Minimum direct gaps for a set of crystals that contain tin

We calculated the minimum direct gaps of 8 crystals that contain tin with LDA in FLEUR and give the results in the table. Before these calculations, the structures had been relaxed with r2SCAN. The mean atomic mass needs no calculation of the crystal. It is fixed by the chemical formula.

| crystal | structure | mean atomic mass (u) | minimum direct gap (eV) |
|---|---|---|---|
| Sr3Zr2SnO9 | P4/mmm | 47.20 | 3.20 |
| SnO2 | fluorite | 50.24 | 1.60 |
| Cs2SnPbBr6 | Fm-3m | 107.12 | 0.94 |
| Cs2SnBr6 | Fm-3m | 95.99 | 1.23 |
| BeAg2SnS4 | I-42m | 58.96 | 0.27 |
| Zn2SiSnO6 | R3 | 37.35 | 2.12 |
| HfSnO3 | cubic perovskite | 69.04 | 1.72 |
| Ba2TiSnO6 | Fm-3m | 53.72 | 2.94 |

Crystals with a larger minimum direct gap mostly have a lower mean atomic mass, though not in every case. Compare Cs2SnBr6 and BeAg2SnS4: the minimum direct gap is 1.23 eV for Cs2SnBr6 and 0.27 eV for BeAg2SnS4, while the mean atomic mass is 95.99 u and 58.96 u. So here the larger minimum direct gap goes with the higher mean atomic mass.

The 5 crystals that contain oxygen have a mean minimum direct gap of 2.32 eV, the others one of 0.81 eV. The minimum direct gap ranges from 0.27 eV for BeAg2SnS4 up to 3.20 eV for Sr3Zr2SnO9. Whether every crystal listed here can actually be made is not something these calculations tell us. Some are known only on paper.